**Computed change in volume per atom and distance to the site's neighbours of selenium-doped crystals that contain sulfur**

For 7 selenium-doped crystals that contain sulfur, the change in volume per atom and distance to the site's neighbours given below were computed with LAMMPS at the Stillinger-Weber level.

```
crystal   crystal structure                      defect  change in volume (%)  mean distance to neighbours (Å)
ZnS                  P6_3mc  Se-doped, cell of 32 atoms                  1.34                             2.42
Zn2TeS                  R3m  Se-doped, cell of 28 atoms                  0.83                             2.51
ZnHgS2                   Cm  Se-doped, cell of 36 atoms                  0.75                             2.51
CdS             zinc blende  Se-doped, cell of 32 atoms                  0.69                             2.59
HgS             zinc blende  Se-doped, cell of 32 atoms                  0.64                             2.61
Cd2HgS3                P3m1  Se-doped, cell of 36 atoms                  0.62                             2.60
ZnCdHgS3                 Cm  Se-doped, cell of 36 atoms                  0.61                             2.57
```

A larger distance to the site's neighbours is, for the most part, accompanied by a smaller change in volume per atom. A counterexample is given by Se-doped HgS and Se-doped ZnCdHgS3. With a distance to the site's neighbours of 2.61 Å, Se-doped HgS exceeds Se-doped ZnCdHgS3 (2.57 Å) in this respect, but its change in volume per atom, 0.64 %, is larger than the 0.61 % found for Se-doped ZnCdHgS3. Crystals that contain mercury, 4 in number, show a mean change in volume per atom of 0.66 %, whereas the others show a mean of 0.95 %.